## Computed mean nearest-neighbour distance and effective hole mass for crystals of space group I4/m

I've put the mean nearest-neighbour distance and effective hole mass of 10 crystals of space group I4/m into the table below. The figures come from PBEsol calculations run in VASP 6.6.1.

```
crystal	mean nearest-neighbour distance (Å)	hole mass (mₑ)
B2Te5	2.3819	0.294
Sr2NbBiO6	2.1373	0.425
NbPb2BiO6	2.1427	0.432
Ca2TaBiO6	2.1088	0.466
TaInPb2O6	2.1288	0.941
HfSnO3	1.9895	1.054
HfPbO3	2.0132	1.110
PbTiO3	1.9162	1.153
Sr2ScNbO6	2.1133	2.201
La2AlBiO6	2.0486	2.785
```

- The mean nearest-neighbour distance ranges from 1.9162 Å for PbTiO3 up to 2.3819 Å for B2Te5.
- Broadly, the larger the effective hole mass, the smaller the mean nearest-neighbour distance, though the rule is not strict.
- The trend breaks down for Sr2ScNbO6 and HfSnO3. Although Sr2ScNbO6 has the larger effective hole mass of the two (2.201 mₑ and 1.054 mₑ), its mean nearest-neighbour distance is larger than that of HfSnO3 (2.1133 Å and 1.9895 Å).
- La2AlBiO6 is another exception: its effective hole mass is larger than that of PbTiO3 (2.785 mₑ against 1.153 mₑ), yet its mean nearest-neighbour distance is larger (2.0486 Å against 1.9162 Å).